## On the change in volume per atom, density of states near the Fermi level and distance to the site's neighbours of point defects in crystals that contain oxygen

The following table gathers calculated change in volume per atom, density of states near the Fermi level and distance to the site's neighbours for 8 point defects in crystals that contain oxygen. The calculations were performed in the unnamed code at the PBEsol level.

| crystal | crystal structure | defect | change in volume (%) | DOS within 0.4 eV of the Fermi level (states/eV per atom) | mean distance to neighbours (Å) |
|---|---|---|---|---|---|
| Ba2CuO3 | Immm | 16.7% N | 0.6 | 0.3 | 1.84 |
| RuO2 | P4_2/mnm | H-doped, cell of 24 atoms | −0.9 | 0.7 | 1.90 |
| CaCuO2 | P4/mmm | F-doped, cell of 32 atoms | 0.9 | 0.2 | 2.00 |
| CoPtO2 | R-3m | Cl-doped, cell of 28 atoms | 3.8 | 0.4 | 2.08 |
| PbO2 | Pnma | Al-doped, cell of 24 atoms | −2.4 | 0.6 | 2.10 |
| IrO2 | P4_2/mnm | Lu-doped, cell of 24 atoms | 3.6 | 0.5 | 2.11 |
| SrCaRu2O6 | Amm2 | Cl-doped, cell of 30 atoms | 4.3 | 0.7 | 2.23 |
| Zr3O | P6_322 | Se-doped, cell of 24 atoms | 5.0 | 0.7 | 2.55 |

There is a general tendency for the change in volume per atom to be larger in those crystals whose distance to the site's neighbours is larger. The tendency does not hold for Al-doped PbO2 and Ba2CuO3 with 16.7% N. Although the distance to the site's neighbours of Al-doped PbO2 is larger (2.10 Å as against 1.84 Å), its change in volume per atom of −2.4 % is smaller than the 0.6 % of Ba2CuO3 with 16.7% N.